### Results for elemental crystals: density of states near the Fermi level and Fermi velocity

For 10 elemental crystals, the density of states near the Fermi level and Fermi velocity were calculated with PBEsol using ABINIT, and the results are gathered in the following table. The crystal structures used in these calculations had previously been relaxed with PBE.

\begin{tabular}{lrrr}
\hline
crystal & structure & DOS within 0.2 eV of the Fermi level (states/eV per atom) & mean Fermi velocity (×10⁵ m/s) \\
\hline
Bi & Pm-3m & 0.6 & 16.4 \\
Ga & bcc & 0.4 & 15.6 \\
Ag & P6\_3/mmc & 0.3 & 13.6 \\
Ag & hcp & 0.3 & 13.0 \\
Li & hcp & 0.5 & 7.7 \\
Ga & Cmce & 0.2 & 7.4 \\
Co & hcp & 0.9 & 3.7 \\
Co & I4/mmm & 1.4 & 3.4 \\
Co & bcc & 1.5 & 3.1 \\
Lu & hcp & 1.7 & 3.0 \\
\hline
\end{tabular}

The density of states near the Fermi level and the Fermi velocity tend to run in opposite directions here: a higher density of states near the Fermi level usually goes together with a lower Fermi velocity. Bi runs against this tendency: its density of states near the Fermi level of 0.6 states/eV per atom is higher than that of Ga (Cmce) (0.2 states/eV per atom), yet its Fermi velocity, 16.4 ×10⁵ m/s, is higher than the 7.4 ×10⁵ m/s found for Ga (Cmce). Within this set, Bi has the highest Fermi velocity, at 16.4 ×10⁵ m/s, whereas Lu has the lowest Fermi velocity, at 3.0 ×10⁵ m/s.